Below are calculated values of density and effective electron mass for 12 crystals that contain cadmium. All calculations used PBEsol in GPAW.

```
crystal       structure  density (g/cm³)  electron mass (mₑ)
Na4Li2CdBr8      I4/mmm             3.69               0.378
KCdP             P4/nmm             4.06               0.108
ZnCd3Te4           P3m1             5.86               0.067
HfCd2SnO6          P4/m             8.22               0.216
Cd4TeS3            Pmm2             5.24               0.081
Zn3CdTe4             Cm             5.82               0.079
Zn2Cd2Se3S           Pm             5.34               0.087
CaMg2ZnCd2O6         Cm             4.68               0.246
Cd2SnO4            Pbam             7.68               0.136
ZnCdSeS             R3m             5.13               0.101
MnCd2Te3             Cm             5.69               0.140
VCdBiO6             P-1             6.51               0.948
```

HfCd2SnO6 has the highest density in the table, 8.22 g/cm³, and Na4Li2CdBr8 the lowest, 3.69 g/cm³. The data give no clear link between the density and the effective electron mass. For the 4 crystals that contain oxygen, the mean density is 6.77 g/cm³, compared with 5.10 g/cm³ for the others.